The table lists the minimum optical phonon frequency, formation energy and Young's modulus of 9 crystals of space group Imm2, which I calculated with r2SCAN in VASP 6.6.1.

```
crystal	min. optical phonon at Γ (cm⁻¹)	formation energy (eV/atom)	Young's modulus (GPa)
TaNbP2	159	-1.058	297
Al3AsP2	120	-0.706	125
Ga3AsP2	93	-0.496	133
Al3SbAsP	78	-0.491	105
In3AsP2	60	-0.375	84
Al3Sb2As	71	-0.360	90
In3SbAsP	41	-0.300	70
Ga3Sb2As	64	-0.287	93
Al2InSb3	52	-0.251	73
```

- TaNbP2 has the highest Young's modulus in the table (297 GPa), and In3SbAsP has the lowest Young's modulus (70 GPa).
- As a tendency, I see a higher minimum optical phonon frequency in the crystals whose Young's modulus is higher.
- An exception to this tendency: Ga3AsP2 has a Young's modulus of 133 GPa, above the 125 GPa of Al3AsP2, but its minimum optical phonon frequency (93 cm⁻¹) is lower than that of Al3AsP2 (120 cm⁻¹).
- Taking the 5 crystals that contain antimony separately, I get a mean Young's modulus of 86 GPa. The other crystals average 160 GPa.